Effective electron mass, formation energy and band gap of crystals of space group Im-3m

We report here the effective electron mass, formation energy and band gap of 7 crystals of space group Im-3m, each calculated with r2SCAN in GPAW 26.7.0.

```
crystal	electron mass (mₑ)	formation energy (eV/atom)	band gap (eV)
Y3AlF12	0.629	-4.190	7.41
YAl3F12	0.588	-3.898	8.04
Y3BiCl12	0.517	-2.186	4.24
YBi3Cl12	0.265	-1.427	2.47
Cs3RbAu4	0.269	-0.359	0.79
Cs3KAu4	0.279	-0.344	0.55
CsRb3Au4	0.262	-0.330	0.55
```

Of all entries, Y3AlF12 has the largest effective electron mass (0.629 mₑ) and CsRb3Au4 the smallest (0.262 mₑ). A larger effective electron mass mostly goes together with a lower formation energy. One departure from this trend involves Cs3KAu4 and YBi3Cl12: although the effective electron mass of Cs3KAu4 is larger (0.279 mₑ versus 0.265 mₑ), its formation energy, -0.344 eV/atom, is higher than that of YBi3Cl12, -1.427 eV/atom.